### Crystals of space group R3m: band gaps

The table contains 9 crystals of space group R3m together with their band gaps, which were calculated with HSE06 in VASP 6.6.1. The crystal structures used here had been relaxed beforehand with PBE. No calculation was needed for the mean atomic mass, as it was obtained from the formula of each crystal.

| crystal | mean atomic mass (u) | band gap (eV) |
|---|---|---|
| Y2Pt2SbAs | 127.44 | 0.00 |
| PbCO3 | 53.44 | 4.86 |
| Al3Ga2As5 | 59.50 | 1.73 |
| AlGaSbAs | 73.35 | 0.96 |
| MgZnO2 | 30.42 | 3.08 |
| Al4Ga3As7 | 60.11 | 1.65 |
| Tl3Se3N | 123.44 | 0.71 |
| K2TiWO6 | 40.59 | 3.37 |
| Cd2TeSe | 107.85 | 0.94 |

When the crystals were compared, those with a larger band gap mostly had a lower mean atomic mass. This did not hold for PbCO3 and MgZnO2. The band gap of PbCO3 was larger, 4.86 eV against 3.08 eV, yet its mean atomic mass was higher, 53.44 u against 30.42 u. The mean band gap was 3.77 eV for the 3 crystals that contain oxygen and 1.00 eV for the remaining ones. PbCO3 had the largest band gap of all the crystals, 4.86 eV, whereas the band gap of Y2Pt2SbAs was the smallest, 0.00 eV.